## Table of band gap and maximum zone-centre phonon frequency without LO shift for crystals of two elements

13 crystals of two elements with their band gap and maximum zone-centre phonon frequency without LO shift, calculated with rev-vdW-DF2 in VASP 6.6.1.

| crystal | band gap (eV) | max. phonon at Γ, no LO shift (cm⁻¹) |
|---|---|---|
| SiCl3 (C2/m) | 4.87 | 596.96 |
| LiBr (I4/mmm) | 4.44 | 257.87 |
| Li2S (antifluorite) | 3.35 | 382.29 |
| SrO (P4/nmm) | 3.20 | 375.44 |
| BeSe (P-3m1) | 2.89 | 501.05 |
| MnCl2 (CdI2 type) | 1.47 | 247.17 |
| MnBr2 (CdI2 type) | 1.26 | 206.51 |
| HgBr2 (P4_2/nmc) | 1.14 | 160.65 |
| Bi2S3 (R-3m) | 0.57 | 258.12 |
| InP (zinc blende) | 0.40 | 288.87 |
| GaSb (zinc blende) | 0.00 | 212.61 |
| Hf2Pd (antifluorite) | 0.00 | 150.20 |
| BaGe2 (CdI2 type) | 0.00 | 202.09 |

Crystals with a larger band gap mostly have a higher maximum zone-centre phonon frequency without LO shift. For LiBr the band gap is larger than for BeSe (4.44 eV, 2.89 eV), but the maximum zone-centre phonon frequency without LO shift is lower (257.87 cm⁻¹, 501.05 cm⁻¹).